Band gaps of crystals that contain oxygen

The table gives band gaps for 9 crystals that contain oxygen, calculated with r2SCAN in GPAW 26.7.0. Mean atomic mass needs no calculation and is derived from the formula.

```
crystal	mean atomic mass (u)	band gap (eV)
VO2 (Pbcn)	27.65	0.0
SiGe3O8 (Pmmm)	31.16	3.0
Sc2AlBiO6 (P-6m2)	42.19	2.2
NbRhO4 (I4_1md)	43.30	1.2
BaSrZr2O6 (Cmmm)	50.34	3.8
BaHfFe2O6 (P4/mmm)	52.35	0.0
Lu2Y3AlO9 (P31m)	52.51	5.0
Ba3ZrHf2O9 (P4/mmm)	66.95	3.9
Ta3NbO5 (Cm)	79.53	0.0
```

For BaHfFe2O6 and Lu2Y3AlO9 the mean atomic masses are nearly equal, 52.35 u and 52.51 u, while the band gaps differ clearly, 0.0 eV and 5.0 eV. The table shows no clear tendency connecting mean atomic mass with band gap.